Calculated values of maximum gap near the Fermi level, distance to the site's neighbours and change in volume per atom for a set of point defects in crystals that contain aluminium

This table collects 8 point defects in crystals that contain aluminium. Their maximum gap near the Fermi level, distance to the site's neighbours and change in volume per atom were calculated with GPAW 26.7.0 at the r2SCAN level.

```
crystal	crystal structure	defect	max. gap near the Fermi level (eV)	mean distance to neighbours (Å)	change in volume (%)
TaAlO4	I4_1md	Nb-doped, cell of 36 atoms	3.0	1.9817	-0.06
GaAlN2	P3m1	12.5% C	1.5	2.0274	1.55
Al5InP6	P3m1	16.7% C	1.1	2.1646	-7.44
Al4As3P	Pmm2	6.25% Pb	1.0	2.7519	2.49
AlIn3AsP3	P3m1	8.33% Si	0.9	2.5111	0.47
AlGa2AsP2	P3m1	12.5% Sn	0.8	2.5807	3.02
AlGa2As3	P3m1	Pb-doped, cell of 24 atoms	0.5	2.7218	3.94
AlIn2As3	I-4m2	16.7% Te	0.5	2.8491	6.47
```

If you sort by distance to the site's neighbours, AlIn2As3 with 16.7% Te comes out on top with 2.8491 Å, while Nb-doped TaAlO4 sits at the bottom with 1.9817 Å. Looking at distance to the site's neighbours and maximum gap near the Fermi level side by side, most crystals with a larger distance to the site's neighbours show a smaller maximum gap near the Fermi level.

An example that goes the other way: the distance to the site's neighbours of Al4As3P with 6.25% Pb (2.7519 Å) is larger than that of AlGa2AsP2 with 12.5% Sn (2.5807 Å), and still Al4As3P with 6.25% Pb has a larger maximum gap near the Fermi level, 1.0 eV compared with 0.8 eV. Of the crystals in the table, 5 contain arsenic. Their mean distance to the site's neighbours is 2.6829 Å, while the rest average 2.0579 Å.